Crystals that contain fluorine compared by effective electron mass and volume per atom

The table lists the effective electron mass and volume per atom of 17 crystals that contain fluorine, calculated with PBEsol in GPAW.

```
crystal,structure,electron mass (mₑ),volume per atom (Å³)
RbKHg2F6,P4/mmm,0.348,18.630
GaF3,ReO3 type,0.373,13.951
Cs4SnPb3F12,Im-3m,0.385,21.833
CsPbF3,cubic perovskite,0.404,22.176
SnPb3F12,P4/mmm,0.411,21.875
NaCdF3,cubic perovskite,0.464,16.467
NaZnF3,Pnma,0.479,11.716
CaHgF4,P4/mmm,0.485,13.817
Cs2SiF6,Fm-3m,0.499,19.161
K2CdCl2F2,I4/mmm,0.522,25.384
BaCdF4,R-3m,0.524,16.110
Ca4H7F,P-43m,0.556,12.973
GaSnF5,Immm,0.566,15.877
SnF2,P2_12_12_1,0.656,17.522
Ba2Cl3F,Pmc2_1,0.787,25.508
Sr3PbF8,C2/m,0.791,16.228
KScF4,I-4m2,2.640,16.187
```

Of all entries, KScF4 has the largest effective electron mass, at 2.640 mₑ, and RbKHg2F6 the smallest effective electron mass, at 0.348 mₑ. In this table, the volume per atom and the effective electron mass show no clear relation. Compare GaSnF5 and KScF4: the volume per atom is 15.877 Å³ and 16.187 Å³, nearly equal, while the effective electron mass is 0.566 mₑ and 2.640 mₑ. The 3 crystals that contain potassium have a mean effective electron mass of 1.170 mₑ, the others a mean of 0.527 mₑ.